# Surface energy and mean nearest-neighbour distance of films with (110) faces

All values in the table are calculated. They cover the surface energy and mean nearest-neighbour distance of 15 films with (110) faces and come from PET-OMAD-S runs in UPET.

| crystal | crystal structure | film | surface energy (J/m²) | mean nearest-neighbour distance (Å) |
|---|---|---|---|---|
| TaWMo2(110) | Heusler | 9.1 Å | 3.135 | 2.6616 |
| TiN(110) | rock salt | 8.9 Å | 3.017 | 2.0300 |
| Al4RuOs(110) | C2/m | 8.8 Å | 2.355 | 2.5398 |
| HfTaB2(110) | P4/mmm | 4.7 Å | 2.217 | 2.2701 |
| TiPtSi(110) | half-Heusler | 6.3 Å | 2.173 | 2.4462 |
| AgIrRu2(110) | Pmmm | 4.5 Å | 1.972 | 2.5291 |
| FeSi2(110) | fluorite | 9.4 Å | 1.795 | 2.2860 |
| WGe2(110) | I4/mmm | 9.4 Å | 1.681 | 2.5999 |
| Sc2ZnPt(110) | Heusler | 6.9 Å | 1.271 | 2.7535 |
| LaSb2(110) | Cmce | 9.0 Å | 0.701 | 3.0063 |
| MgCdO2(110) | P4/mmm | 11.5 Å | 0.560 | 2.1891 |
| BaSrCa8(110) | P4/m | 6.2 Å | 0.491 | 3.7554 |
| NaC(110) | I4_1/acd | 11.9 Å | 0.445 | 1.9037 |
| ZnSe(110) | zinc blende | 10.1 Å | 0.399 | 2.4010 |
| K2SiF6(110) | Fm-3m | 5.7 Å | 0.167 | 1.9238 |

Of these crystals, BaSrCa8(110) has the largest mean nearest-neighbour distance, at 3.7554 Å, whilst NaC(110) has the smallest mean nearest-neighbour distance, at 1.9037 Å. In this table there is no clear relation between mean nearest-neighbour distance and surface energy. TiPtSi(110) and ZnSe(110) are close in mean nearest-neighbour distance, 2.4462 Å against 2.4010 Å, but not in surface energy, 2.173 J/m² against 0.399 J/m².